Let me start with what is in the table: 7 crystals of space group I4/mmm and their mean nearest-neighbour distance and formation energy, each value from a GPAW calculation with LDA.

```json
[
  {"crystal": "HfTi2N3", "mean nearest-neighbour distance (Å)": 2.0746, "formation energy (eV/atom)": -2.119},
  {"crystal": "ZrNi2Si2", "mean nearest-neighbour distance (Å)": 2.3542, "formation energy (eV/atom)": -0.913},
  {"crystal": "ZrPd2Si2", "mean nearest-neighbour distance (Å)": 2.4529, "formation energy (eV/atom)": -0.865},
  {"crystal": "ZrPt2Si2", "mean nearest-neighbour distance (Å)": 2.4571, "formation energy (eV/atom)": -0.874},
  {"crystal": "LaCu2Ge2", "mean nearest-neighbour distance (Å)": 2.5697, "formation energy (eV/atom)": -0.600},
  {"crystal": "SrAg2Ge2", "mean nearest-neighbour distance (Å)": 2.6845, "formation energy (eV/atom)": -0.405},
  {"crystal": "LaAl4", "mean nearest-neighbour distance (Å)": 2.7132, "formation energy (eV/atom)": -0.352}
]
```

Most of the time, the crystal with the higher formation energy is also the one with the larger mean nearest-neighbour distance. Not every pair fits. With -0.865 eV/atom, ZrPd2Si2 has a higher formation energy than ZrPt2Si2 (-0.874 eV/atom), and still its mean nearest-neighbour distance of 2.4529 Å is smaller than that of ZrPt2Si2, 2.4571 Å. Nothing in the table has a mean nearest-neighbour distance above that of LaAl4, 2.7132 Å, or below that of HfTi2N3, 2.0746 Å.